Scope: 13 crystals that contain sodium. Quantities: band gap, mean nearest-neighbour distance and density. Method: PBEsol, run in ABINIT. No calculation is needed for the mean atomic mass, which follows from the formula.

| crystal | band gap (eV) | mean nearest-neighbour distance (Å) | mean atomic mass (u) | density (g/cm³) |
|---|---|---|---|---|
| NaSn (P4/mmm) | 0.0 | 3.193 | 70.8 | 4.630 |
| NaScPd6O8 (Pm-3) | 0.0 | 2.071 | 52.2 | 7.552 |
| Na5Mg (P-62m) | 0.0 | 3.521 | 23.2 | 1.167 |
| NaWO3 (cubic perovskite) | 0.0 | 2.096 | 51.0 | 7.290 |
| Na2ScCuF6 (Fm-3m) | 0.0 | 2.197 | 26.8 | 3.151 |
| NaZnAs (P4/nmm) | 0.4 | 2.729 | 54.4 | 4.519 |
| NaNbO3 (R3m) | 2.3 | 2.020 | 32.8 | 4.404 |
| Na2S (antifluorite) | 2.4 | 2.816 | 26.0 | 1.884 |
| Na2GeO3 (Cmc2_1) | 3.1 | 1.930 | 27.8 | 3.320 |
| Na2SiO3 (Cmc2_1) | 3.9 | 1.847 | 20.3 | 2.628 |
| Na2LiScF6 (Fm-3m) | 6.1 | 2.140 | 21.2 | 2.825 |
| NaF (rock salt) | 6.2 | 2.314 | 21.0 | 2.813 |
| Na3LiF4 (Pm-3m) | 6.6 | 2.258 | 19.0 | 2.740 |

Averaged over the 4 crystals that contain fluorine, the band gap is 4.7 eV. Over the remaining crystals it is 1.3 eV. As a rule, the band gap is smaller for the crystals whose mean atomic mass is higher. Compare NaNbO3 and Na5Mg. The mean atomic mass is 32.8 u for NaNbO3 and 23.2 u for Na5Mg, and the band gap is 2.3 eV for NaNbO3 and 0.0 eV for Na5Mg. The crystal with the higher mean atomic mass thus has the larger band gap, against the tendency.